Crystals of space group P-3m1 that contain oxygen: volume per atom and maximum atomic spin moment

For 19 crystals of space group P-3m1 that contain oxygen, the table gives volume per atom and maximum atomic spin moment. Everything in it was computed with PBE+U in VASP. Bear in mind that some of these crystals exist only on paper, and calculations like these don't show which ones can be made.

\begin{tabular}{lrr}
\hline
crystal & volume per atom (Å³) & max. spin moment of an atom (μB) \\
\hline
Cs3LuV2O8 & 19.5 & 0.00 \\
BaV2Zn2O8 & 18.2 & 0.00 \\
V2In4O7 & 18.5 & 0.00 \\
Rb3ScV2O8 & 17.3 & 0.00 \\
Na2NiO2F & 11.0 & 1.48 \\
KNiMo2O8 & 17.4 & 1.72 \\
NiCu2O2F & 10.3 & 1.72 \\
BaV2Ge2O8 & 18.4 & 1.87 \\
RbVRe2O8 & 19.2 & 2.41 \\
CsVRe2O8 & 20.6 & 2.41 \\
KVRe2O8 & 18.1 & 2.42 \\
Ba4SrV5O14 & 14.9 & 2.43 \\
Cs4V5O12 & 14.7 & 2.60 \\
K2Cr2Al2O7 & 20.1 & 2.90 \\
Ba3Sr2Mn5O14 & 14.3 & 3.58 \\
K2Mn2Sb2O7 & 20.1 & 4.00 \\
Fe2WPb3O9 & 13.0 & 4.25 \\
Na2FeO2F & 11.4 & 4.28 \\
KFeMo2O8 & 17.5 & 4.35 \\
\hline
\end{tabular}

I don't see any clear relation between the volume per atom and the maximum atomic spin moment in this table. A similar volume per atom doesn't mean a similar maximum atomic spin moment here. Rb3ScV2O8 and KFeMo2O8 have 17.3 Å³ and 17.5 Å³, but 0.00 μB and 4.35 μB.